**Calculated density and lattice parameter a for crystals with the fluorite structure**

Below are calculated values of the density and lattice parameter a for 6 crystals with the fluorite structure, obtained with PBEsol+D4 in VASP.

```
crystal,density (g/cm³),a (Å)
SrCl2,3.24,6.88
NiSi2,4.95,5.36
PbO2,10.61,5.31
HfO2,11.14,5.01
SnO2,7.68,5.07
MgH2,1.69,4.70
```

Across the table, the lattice parameter a ranges from 4.70 Å for MgH2 to 6.88 Å for SrCl2. We see no clear connection between the density and the lattice parameter a among these crystals.